### Outward shift of the neighbours and defect formation energy of point defects in crystals that contain carbon: calculated values

The table below lists the outward shift of the neighbours and defect formation energy of 17 point defects in crystals that contain carbon, as they were calculated with MACE-MPA-0 in MACE.

| crystal | crystal structure | defect | mean outward shift of neighbours (Å) | defect formation energy (eV) |
|---|---|---|---|---|
| Ga2CS | R3m | S-on-C antisite, cell of 28 atoms | 0.385 | -1.628 |
| TaSiC2 | P3m1 | Si vacancy (site 2 of 2), +1.5% biaxial strain in the (0001) plane, cell of 31 atoms | 0.359 | 4.825 |
| Zr5Sn2C3 | R-3m | Zr vacancy (site 3 of 3), cell of 29 atoms | 0.151 | 4.491 |
| NbGaC2 | P6_3mc | C vacancy (next to 3 Ga and 1 Nb), cell of 31 atoms | 0.138 | -0.781 |
| Zr2CN | P-3m1 | C vacancy (site 1 of 2), cell of 35 atoms | 0.116 | 1.366 |
| ZrHf3C4 | Cmmm | Zr vacancy, cell of 31 atoms | 0.093 | 7.766 |
| HfTa4C5 | C2/m | Ta vacancy (site 2 of 2), cell of 29 atoms | 0.081 | 4.573 |
| Ta2NbWC4 | P3m1 | W vacancy, cell of 31 atoms | 0.055 | 3.073 |
| ZrHfCN | R3m | Zr-on-Hf antisite, cell of 28 atoms | 0.026 | 0.234 |
| TaNbW2C4 | P3m1 | Nb-on-Ta antisite, cell of 32 atoms | 0.017 | 0.225 |
| Ti2CN | Pmm2 | C-on-N antisite, cell of 32 atoms | 0.011 | 2.356 |
| Ta2WMoC4 | Amm2 | C vacancy (next to 1 Mo, 3 Ta and 2 W), cell of 23 atoms | 0.009 | 1.249 |
| V2AlC | P6_3/mmc | V vacancy, cell of 31 atoms | -0.022 | 3.771 |
| TaVC2 | P4/mmm | V-on-Ta antisite, cell of 32 atoms | -0.042 | 0.753 |
| Si4Ge4SnC | Cm | Si-on-Ge antisite (site 2 of 4), cell of 30 atoms | -0.044 | -0.059 |
| KCaCO3F | P-6m2 | O vacancy, cell of 27 atoms | -0.258 | 4.437 |
| Ge7C | P-43m | Ge vacancy (next to 4 Ge), cell of 31 atoms | -0.395 | 1.155 |

The values of the defect formation energy spanned the range between the S-on-C antisite in Ga2CS, with -1.628 eV, and the Zr vacancy in ZrHf3C4, with 7.766 eV. Across these crystals, the defect formation energy did not follow the outward shift of the neighbours in any recognisable way.

Only neutral defects were considered, with energies defined for exchange of atoms with the pure elements.